Values of Young's modulus, mean nearest-neighbour distance and elastic constant C11 for crystals of two elements

We calculated the Young's modulus, mean nearest-neighbour distance and elastic constant C11 of 9 crystals of two elements with PBE+D3(BJ), using VASP 6.6.1, and collected the results in this table.

| crystal | structure | Young's modulus (GPa) | mean nearest-neighbour distance (Å) | C11 (GPa) |
|---|---|---|---|---|
| BP | R-3m | 372.94 | 1.85 | 415 |
| AlP | R-3m | 110.52 | 2.30 | 144 |
| NiTe2 | Pa-3 | 97.98 | 2.60 | 144 |
| MgTe | rock salt | 87.43 | 2.94 | 109 |
| TiSe2 | CdI2 type | 75.82 | 2.54 | 118 |
| ZnTe | zinc blende | 59.72 | 2.64 | 69 |
| In2S3 | P-3m1 | 51.80 | 2.58 | 112 |
| VCl2 | CdI2 type | 39.15 | 2.47 | 83 |
| CsCl | CsCl type | 24.87 | 3.58 | 36 |

Crystals with a higher elastic constant C11 tend to have a higher Young's modulus as well. Not every pair fits. The elastic constant C11 of TiSe2 is higher than that of MgTe (118 GPa against 109 GPa), and still the Young's modulus of TiSe2 is lower (75.82 GPa against 87.43 GPa). At 372.94 GPa, the Young's modulus of BP is the highest Young's modulus here. The lowest Young's modulus is that of CsCl, at 24.87 GPa.